Each row holds one of 12 crystals that contain tungsten. The columns give volume per atom and density of states near the Fermi level. The values come from calculations with PBEsol in the unnamed plane-wave code.

```
crystal	structure	volume per atom (Å³)	DOS within 0.2 eV of the Fermi level (states/eV per atom)
WN	WC type	10.056	0.501
TaWMo2N4	Pmm2	10.126	0.469
VW2N3	R32	9.513	0.509
Ta3WC2	P3m1	13.262	0.298
W2MoSi4Ge2	Cm	13.838	0.126
ZrHfW2N4	I-4m2	10.712	0.503
TaNb2W	Heusler	16.961	1.017
Zr2WSi2	P4/mbm	16.680	0.334
NbWSi2	Immm	14.808	0.554
VWSi4	Cmmm	12.982	0.323
TaWSi2	P-6m2	15.150	0.468
Nb3W	Fm-3m	16.934	1.061
```

The density of states near the Fermi level does not follow the volume per atom in any clear way here. For TaNb2W the volume per atom is 16.961 Å³, close to the 16.680 Å³ of Zr2WSi2. The density of states near the Fermi level of TaNb2W, 1.017 states/eV per atom, differs clearly from the 0.334 states/eV per atom of Zr2WSi2. Split the table by whether the crystals contain niobium. The 3 that do have a mean density of states near the Fermi level of 0.877 states/eV per atom. The others have a mean of 0.392 states/eV per atom. The density of states near the Fermi level is highest for Nb3W (1.061 states/eV per atom). It is lowest for W2MoSi4Ge2 (0.126 states/eV per atom).